**The density and formation energy of crystals of space group Pmm2**

For 12 crystals of space group Pmm2, we calculated the density and formation energy with r2SCAN, using the unnamed code, and gathered the results in the table. The mean atomic mass is not a calculated result. It follows directly from each crystal's formula.

```
crystal	density (g/cm³)	formation energy (eV/atom)	mean atomic mass (u)
RhRu5	12.5	0.00	101.38
AlCuAg2	8.4	-0.02	76.57
IrRu11	13.3	-0.02	108.67
In2CuAg4Pd	10.1	-0.11	103.89
MnFe2Ni6Pt3	12.4	-0.29	92.00
AlGaSbP	4.2	-0.36	62.36
AlGaAsN	4.8	-0.47	46.41
TaMoCN	11.9	-0.76	75.73
ZnCdSeS	5.0	-0.83	72.21
TaMoN2	12.1	-0.88	76.23
NbVN2	7.3	-1.27	42.97
ZrTiPb2O6	7.8	-2.62	64.95
```

RhRu5 has the highest formation energy in the table, at 0.00 eV/atom, and ZrTiPb2O6 the lowest, at -2.62 eV/atom. There is a clear tendency here for a higher formation energy to come with a higher mean atomic mass. AlGaSbP and TaMoN2 go against this trend. AlGaSbP has the higher formation energy (-0.36 eV/atom against -0.88 eV/atom), yet its mean atomic mass is lower, at 62.36 u against 76.23 u. The comparison of AlGaAsN with ZnCdSeS also goes against the trend. The formation energy of AlGaAsN is higher (-0.47 eV/atom versus -0.83 eV/atom), while its mean atomic mass (46.41 u) is lower than that of ZnCdSeS (72.21 u).